## Elastic constant C44 and elastic constant C33 for crystals of space group P4/mmm that contain oxygen

Here we look at 16 crystals of space group P4/mmm that contain oxygen. Their elastic constant C44 and elastic constant C33 were calculated with MACE-MPA-0, using MACE, and are collected in the table.

```
crystal,C44 (GPa),C33 (GPa)
LuMgNO,148.11,403.97
LuScAl2O6,116.89,408.37
YMgNO,115.80,394.15
Ti2SnPbO6,87.92,293.03
La2VAlO6,84.21,270.40
Ba2TaRuO6,79.13,198.72
Sr2ZrSnO6,70.91,280.54
BaRu2PbO6,70.47,232.22
RbYHf2O6,66.49,359.33
Sr2InPO6,62.88,221.61
KRu2BiO6,57.58,301.49
ZnCdCu2O4,49.62,186.82
Ca2ZrTaO6,39.83,321.23
Sr3Fe2CuO6,33.65,140.27
Sr2NbBiO6,29.61,234.11
CaRuSO2,11.58,55.01
```

The elastic constant C44 ranges from 11.58 GPa for CaRuSO2 up to 148.11 GPa for LuMgNO. On the whole, a higher elastic constant C44 goes with a higher elastic constant C33 in this table. Not every pair follows this. Although Ba2TaRuO6 has a higher elastic constant C44 than Ca2ZrTaO6 (79.13 GPa against 39.83 GPa), its elastic constant C33 is lower (198.72 GPa against 321.23 GPa).